We calculate the density, lattice parameter a and bulk modulus of 10 crystals of space group Pmmm. We use HSE06 and run the calculations in the unnamed plane-wave code. The table below shows the results. Keep in mind that calculations of this kind cannot tell us whether every crystal here can be made. Some are only known on paper.

| crystal | density (g/cm³) | a (Å) | bulk modulus (GPa) |
|---|---|---|---|
| Al5Cu | 3.54 | 2.8007 | 90 |
| Al5Ru | 4.36 | 3.0510 | 125 |
| InNiCuPd | 9.99 | 3.6373 | 143 |
| NiCuPdSb | 10.07 | 3.8422 | 146 |
| NiCuPd4Sn2 | 10.77 | 3.8694 | 155 |
| Al4CoNi2Cu | 6.05 | 2.8264 | 164 |
| Al4CoNi2Rh | 6.70 | 2.8497 | 187 |
| VNi4Mo | 9.21 | 2.5524 | 247 |
| VPdPt | 13.86 | 2.6954 | 248 |
| Ta3MoC4 | 13.20 | 3.1250 | 354 |

The density and the bulk modulus tend to rise together. A higher density usually goes with a higher bulk modulus. An exception is InNiCuPd against Al4CoNi2Cu: InNiCuPd has the higher density of the two (9.99 g/cm³ against 6.05 g/cm³), yet its bulk modulus of 143 GPa is lower than that of Al4CoNi2Cu (164 GPa). The 5 crystals that contain copper have a mean bulk modulus of 140 GPa. The others have a mean of 232 GPa.